Crystals that contain magnesium: formation energy and density

Calculated values, PBEsol in ABINIT: formation energy and density for 19 crystals that contain magnesium, one row per crystal. The mean atomic mass is fixed by the formula, so it is not part of the calculated results.

| crystal | formation energy (eV/atom) | density (g/cm³) | mean atomic mass (u) |
|---|---|---|---|
| LuMg (CsCl type) | -0.0207 | 6.65 | 99.64 |
| Mg3Sb2 (P-3m1) | -0.3822 | 4.08 | 63.29 |
| MgHfSi (P6_3/mmc) | -0.1983 | 7.36 | 76.96 |
| Mg3N (P6_322) | -0.2954 | 2.24 | 21.73 |
| Mg2Hg2SeS3 (P3m1) | -0.7745 | 5.22 | 78.12 |
| MgInAu2Sn (P-6m2) | -0.3494 | 9.83 | 130.35 |
| Ba2Mg4BiAs3 (Cm) | -0.8462 | 4.75 | 80.56 |
| MgGeO3 (R32) | -2.1610 | 4.97 | 28.99 |
| Mg2Cd (antifluorite) | 0.0423 | 3.60 | 53.67 |
| Mg3ZnSe4 (Cm) | -1.0644 | 3.74 | 56.77 |
| MgHg2Te3 (P3m1) | -0.3584 | 6.53 | 134.71 |
| MgSc4ZnSe8 (F-43m) | -1.4824 | 4.50 | 64.38 |
| Mg2Zn2SeS3 (P3m1) | -1.0670 | 3.40 | 44.32 |
| Mg2TiGeO6 (R3) | -2.5729 | 4.43 | 26.51 |
| Mg2GeSnO6 (R3) | -2.1363 | 5.37 | 33.59 |
| MgS3 (P-42_1m) | -0.5158 | 2.20 | 30.12 |
| Mg4Cu4SnSb3 (P-43m) | -0.2696 | 5.95 | 69.62 |
| SrMgSi (P-6m2) | -0.2655 | 2.88 | 46.67 |
| MgTi2GeO6 (R3) | -2.6285 | 4.41 | 28.87 |

Of all rows, MgInAu2Sn shows the highest density, at 9.83 g/cm³. The lowest density belongs to MgS3, at 2.20 g/cm³. I see a tendency for the mean atomic mass to be higher where the density is higher. I note MgGeO3 as an exception. Against Mg3ZnSe4, it has the higher density (4.97 g/cm³ against 3.74 g/cm³), while its mean atomic mass is lower (28.99 u against 56.77 u). For Mg3ZnSe4 the volume per atom is 25.214 Å³, against 9.688 Å³ for MgGeO3. This is why Mg3ZnSe4 is less dense, even with its heavier atoms. Taking only the 3 crystals that contain tin, I get a mean density of 7.05 g/cm³. The others give 4.44 g/cm³.